Net spin moment per atom and volume per atom across crystals that contain copper

For 11 crystals that contain copper, the net spin moment per atom and volume per atom were computed at the PBEsol level with CP2K. The table gives the results.

```
crystal     structure  net moment per atom (μB)  volume per atom (Å³)
MnCu2SnSe4      I-42m                       0.6                23.608
Al5CoNi3Cu       P4mm                       0.0                11.961
HfCdCuSnO6         R3                       0.1                12.230
MgCuO2          P-4m2                       0.2                10.816
MnCu2SnSe4       Pmm2                       0.5                23.686
Hf2CdCuO6          R3                       0.1                12.013
CoCu3            Cmmm                       0.4                11.267
BaCuO2           Pmma                       0.2                16.044
Cu2SnF6         P-31m                       0.0                13.366
CoCu        CsCl type                       0.8                11.028
VCuBr2F          P2/m                       0.6                19.669
```

Averaged over the 4 crystals that contain oxygen, the net spin moment per atom is 0.2 μB. The remaining crystals average 0.4 μB. Sorting the crystals by net spin moment per atom gives no recognizable pattern in the volume per atom.